Density and mean nearest-neighbour distance of crystals that contain germanium

The table below lists the density and mean nearest-neighbour distance of 8 crystals that contain germanium, calculated with MS-PBEl in VASP. The mean atomic mass is not a calculated result. It follows directly from the formula.

| crystal | structure | density (g/cm³) | mean atomic mass (u) | mean nearest-neighbour distance (Å) |
|---|---|---|---|---|
| Ta2Si3Ge | Amm2 | 9.65 | 86.5 | 2.6938 |
| Hf3TaSiGe | Aem2 | 12.60 | 136.2 | 2.6918 |
| WMoSi2Ge2 | Cmmm | 9.39 | 80.2 | 2.6236 |
| CdGeAs2 | I-42d | 5.41 | 83.7 | 2.5059 |
| TiNiGe | half-Heusler | 6.69 | 59.7 | 2.4351 |
| Nb2Co2SiGe | P-4m2 | 7.55 | 67.4 | 2.4306 |
| TiGeO4 | I-4m2 | 4.54 | 30.7 | 1.9069 |
| Ge3N4 | I-43d | 5.73 | 39.1 | 1.8503 |

The largest mean nearest-neighbour distance in the table belongs to Ta2Si3Ge (2.6938 Å), the smallest to Ge3N4 (1.8503 Å). As a rule, the higher the mean atomic mass, the larger the mean nearest-neighbour distance, though not without exceptions. Not every pair follows this. For Hf3TaSiGe and Ta2Si3Ge the mean atomic mass is 136.2 u and 86.5 u, and the mean nearest-neighbour distance is 2.6918 Å and 2.6938 Å, so Hf3TaSiGe has the higher mean atomic mass but the smaller mean nearest-neighbour distance.